For 7 crystals of space group P4mm that contain oxygen, the lattice parameter a, effective electron mass and formation energy were computed with PBEsol in ABINIT. The table shows them.

| crystal | a (Å) | electron mass (mₑ) | formation energy (eV/atom) |
|---|---|---|---|
| BaTiO3 | 3.96 | 0.588 | -3.22 |
| SrTiO3 | 3.89 | 0.553 | -3.27 |
| TiSnPb2O6 | 5.62 | 0.481 | -1.91 |
| Ba2TiPbO6 | 5.79 | 0.454 | -2.46 |
| PbZrO3 | 4.11 | 0.326 | -2.52 |
| Sr2TiPbO6 | 3.91 | 0.306 | -2.44 |
| SnPbO3 | 4.08 | 0.264 | -1.41 |

Crystals with a larger effective electron mass mostly have a lower formation energy, though not without exceptions. TiSnPb2O6 and PbZrO3 go against this. The effective electron mass of TiSnPb2O6 is larger (0.481 mₑ against 0.326 mₑ), but its formation energy is higher (-1.91 eV/atom against -2.52 eV/atom). Of the crystals in the table, BaTiO3 has the largest effective electron mass, 0.588 mₑ, and SnPbO3 the smallest effective electron mass, 0.264 mₑ.